### Calculated values of defect formation energy and maximum shift of a host atom for lithium interstitials

For 8 lithium interstitials, the table gives the defect formation energy and maximum shift of a host atom as we calculate them with PBEsol, using GPAW 26.7.0.

| crystal | crystal structure | defect | defect formation energy (eV) | max. shift of a host atom (Å) |
|---|---|---|---|---|
| Ge3Sn | P-4m2 | Li interstitial, cell of 33 atoms | -0.167 | 0.05 |
| Si14GeSn | P-42m | Li interstitial, cell of 33 atoms | -0.005 | 0.07 |
| Cd6SeS5 | P3m1 | Li interstitial, cell of 37 atoms | -0.109 | 0.22 |
| MgCu2GeTe4 | I-4 | Li interstitial, cell of 33 atoms | -0.857 | 0.26 |
| GaAs | Pa-3 | Li interstitial, cell of 33 atoms | 0.542 | 0.34 |
| NaCl | rock salt | Li interstitial, cell of 33 atoms | 1.821 | 0.36 |
| Na3AuS2 | R-3c | Li interstitial, cell of 25 atoms | 0.653 | 0.40 |
| K4ZnAs2 | R-3m | Li interstitial, cell of 29 atoms | 0.661 | 2.92 |

In most cases, a larger maximum shift of a host atom goes with a higher defect formation energy. The Li interstitial in MgCu2GeTe4 and the Li interstitial in Si14GeSn go against this tendency. The maximum shift of a host atom of the Li interstitial in MgCu2GeTe4 is larger (0.26 Å against 0.07 Å), yet its defect formation energy is lower (-0.857 eV against -0.005 eV). The defect formation energy ranges from -0.857 eV for the Li interstitial in MgCu2GeTe4 to 1.821 eV for the Li interstitial in NaCl. The defects are neutral, and their energies refer to atoms exchanged with the pure elements.